Below are the density of states near the Fermi level, density, mean nearest-neighbour distance and formation energy for 11 crystals of space group Amm2. I obtained every value from PBE calculations run in VASP.

```
crystal      DOS within 0.2 eV of the Fermi level (states/eV per atom)  density (g/cm³)  mean nearest-neighbour distance (Å)  formation energy (eV/atom)
Al2B2AsN3                                                        0.128             3.16                                 1.64                      -0.313
PdB3P3                                                           0.129             3.36                                 1.84                       0.092
LiPb2C4                                                          0.329             5.12                                 1.85                       0.639
Al3B5C                                                           0.174             3.12                                 1.91                       0.123
Ta2WCN2                                                          0.141            14.08                                 2.07                      -0.732
Ni3Pd2PtSi3                                                      0.253             9.62                                 2.37                      -0.631
Ti3Co2NiSi3                                                      0.789             5.72                                 2.41                      -0.791
Ti2TaPd3Ge3                                                      0.518             9.42                                 2.57                      -0.573
Cu5AgPb2                                                         0.306            10.24                                 2.65                       0.183
Y2GaPb2As                                                        0.421             7.90                                 3.00                      -0.512
Ba2InBi                                                          0.641             5.88                                 3.43                      -0.673
```

As far as I can see, the mean nearest-neighbour distance tends to follow the density of states near the Fermi level: where the density of states near the Fermi level is higher, the mean nearest-neighbour distance is usually larger too. The trend does not hold for Ti3Co2NiSi3 and Y2GaPb2As. Although the density of states near the Fermi level of Ti3Co2NiSi3 is higher (0.789 states/eV per atom compared with 0.421 states/eV per atom), its mean nearest-neighbour distance of 2.41 Å is smaller than the 3.00 Å of Y2GaPb2As. The same kind of exception appears for LiPb2C4 and Ta2WCN2. With 0.329 states/eV per atom, the density of states near the Fermi level of LiPb2C4 is higher than the 0.141 states/eV per atom of Ta2WCN2, yet the mean nearest-neighbour distance of LiPb2C4, 1.85 Å, is smaller than that of Ta2WCN2, 2.07 Å. I find the largest mean nearest-neighbour distance for Ba2InBi, at 3.43 Å, and the smallest mean nearest-neighbour distance for Al2B2AsN3, at 1.64 Å.